### Effective hole mass, effective electron mass and formation energy of crystals that contain lanthanum

Here are 11 crystals that contain lanthanum with their effective hole mass, effective electron mass and formation energy, all calculated with PBE in CP2K 2026.2.

\begin{tabular}{lrrr}
\hline
crystal & hole mass (mₑ) & electron mass (mₑ) & formation energy (eV/atom) \\
\hline
LaScAl2O6 (R32) & 0.997 & 2.36 & -3.149 \\
LaLuTa2O8 (P-1) & 2.154 & 1.51 & -3.253 \\
La2ZnO4 (Cmce) & 0.749 & 0.98 & -2.699 \\
LaYSc2O6 (P-3m1) & 1.559 & 0.95 & -3.472 \\
La2TiPbO6 (I4/m) & 0.553 & 0.91 & -2.606 \\
LaSc2S4Br (P4/mmm) & 0.566 & 0.73 & -1.924 \\
La2Zr3ZnO10 (I-4m2) & 1.769 & 0.61 & -3.057 \\
LaAlSe3 (R3c) & 0.841 & 0.57 & -1.267 \\
LaLu2YO6 (R32) & 0.891 & 0.50 & -3.388 \\
LaSc2SbO6 (R32) & 1.786 & 0.48 & -2.783 \\
Cs2LaYZn2Te6 (C2/m) & 0.400 & 0.34 & -1.163 \\
\hline
\end{tabular}

The effective hole mass and the formation energy mostly run against each other. A larger effective hole mass usually comes with a lower formation energy. Against this tendency, LaSc2SbO6 has a larger effective hole mass than LaLu2YO6 (1.786 mₑ against 0.891 mₑ) and yet a higher formation energy (-2.783 eV/atom against -3.388 eV/atom). Of the crystals in the table, 8 contain oxygen. Their mean formation energy is -3.051 eV/atom, against -1.451 eV/atom for the others.